For 9 crystals that contain lithium, the density and volume per atom given below were calculated with MACE-MPA-0 using MACE 0.3.16.

| crystal | structure | density (g/cm³) | volume per atom (Å³) |
|---|---|---|---|
| Li2HfMoO6 | C2 | 5.0 | 12.8 |
| Li3Ga2 | R-3m | 3.5 | 15.1 |
| LiIn2Rh | Heusler | 8.1 | 17.4 |
| LiMnF3 | R-3c | 3.1 | 12.7 |
| LiZnGa2 | P2/m | 5.5 | 16.0 |
| KLi2AuO2 | P1 | 4.9 | 16.0 |
| LiIn2Pt | Heusler | 9.9 | 18.1 |
| Li2CdPd | Heusler | 6.3 | 15.4 |
| Li3AlGa2O6 | Cm | 3.6 | 11.0 |

Crystals with a higher density generally have a larger volume per atom as well. Take Li2CdPd and KLi2AuO2. The density of Li2CdPd is higher, 6.3 g/cm³ against 4.9 g/cm³, but its volume per atom, 15.4 Å³, is smaller than that of KLi2AuO2, 16.0 Å³.

Density is obtained by dividing the mean atomic mass by the volume per atom. When the mass is given in u and the volume in Å³, the factor 1.6605 converts the result to g/cm³. Of all entries, the highest density belongs to LiIn2Pt (9.9 g/cm³) and the lowest density to LiMnF3 (3.1 g/cm³). A mean density of 4.2 g/cm³ applies to the 3 crystals that contain gallium, while the rest average 6.2 g/cm³.